Here are 17 crystals that contain copper, each with its shear modulus and volume per atom. The numbers come from calculations with PET-OMat-S, run in UPET 0.3.1.

| crystal | structure | shear modulus (GPa) | volume per atom (Å³) |
|---|---|---|---|
| Mg3Cu3Sb4 | P-43m | 8 | 24.742 |
| LaCu2 | P6/mmm | 15 | 20.713 |
| CuAgHgSiTe4 | I-4 | 16 | 30.543 |
| CdCu3O4 | Pm | 19 | 12.514 |
| GaCuAg | P3m1 | 21 | 15.558 |
| CuAg3Pd2Sn2 | Amm2 | 24 | 17.477 |
| YZrCu2Ru2 | P3m1 | 27 | 16.729 |
| La2VCuO6 | P4/mmm | 28 | 12.068 |
| Al4Cu5Ir | C2/m | 29 | 14.044 |
| CuAuPd | P2/c | 35 | 15.219 |
| MnCu7Sb4 | Amm2 | 36 | 16.618 |
| TiCu2Ag | Heusler | 39 | 14.342 |
| Cu2AgIr | Pmm2 | 50 | 14.230 |
| TiNbAl2Cu4 | Pmm2 | 53 | 14.189 |
| NiCu6Pt | Fm-3m | 58 | 12.233 |
| Al5FeCu4 | C2/m | 60 | 13.780 |
| FeCu | P4/mmm | 62 | 11.815 |

Look down the table, and a pattern appears. A higher shear modulus generally goes with a smaller volume per atom. MnCu7Sb4 and CdCu3O4 go against this tendency. MnCu7Sb4 has the higher shear modulus, 36 GPa against 19 GPa. Yet its volume per atom is larger, 16.618 Å³ against 12.514 Å³. On average, the shear modulus is 47 GPa for the 3 crystals that contain aluminium. For the rest, it is 31 GPa. The shear modulus is highest for FeCu (62 GPa) and lowest for Mg3Cu3Sb4 (8 GPa).

A calculation does not prove that a crystal can be made. Some of the crystals here exist only on paper.